Calculated band gaps of crystals of two elements

The following table gives calculated values for 8 crystals of two elements: the band gaps, obtained with r2SCAN in GPAW. The geometry of each crystal was taken from a previous relaxation with PBE+D3(BJ). Note on the mass column: these values follow from the formulas and are not calculated results.

| crystal | band gap (eV) | mean atomic mass (u) |
|---|---|---|
| SnSe2 (CdI2 type) | 0.613 | 92.22 |
| TeSe2 (C2) | 0.351 | 95.18 |
| Nb2O5 (P2_1/m) | 3.088 | 37.97 |
| NiO2 (P-3m1) | 1.242 | 30.23 |
| SnTe2 (CdI2 type) | 0.000 | 124.64 |
| GeS2 (Pa-3) | 0.000 | 45.58 |
| Nb2O5 (C2/m) | 2.670 | 37.97 |
| InSe (P-6m2) | 0.676 | 96.90 |

If we take only the 3 crystals that contain oxygen, the mean band gap is 2.333 eV. The crystals outside this group give a mean of 0.328 eV. As a tendency, a larger band gap goes with a lower mean atomic mass. A few crystals may depart from it. Compare InSe with GeS2: the band gap is larger for InSe (0.676 eV) than for GeS2 (0.000 eV), while the mean atomic mass of InSe (96.90 u) is higher than that of GeS2 (45.58 u). This is an exception to the tendency.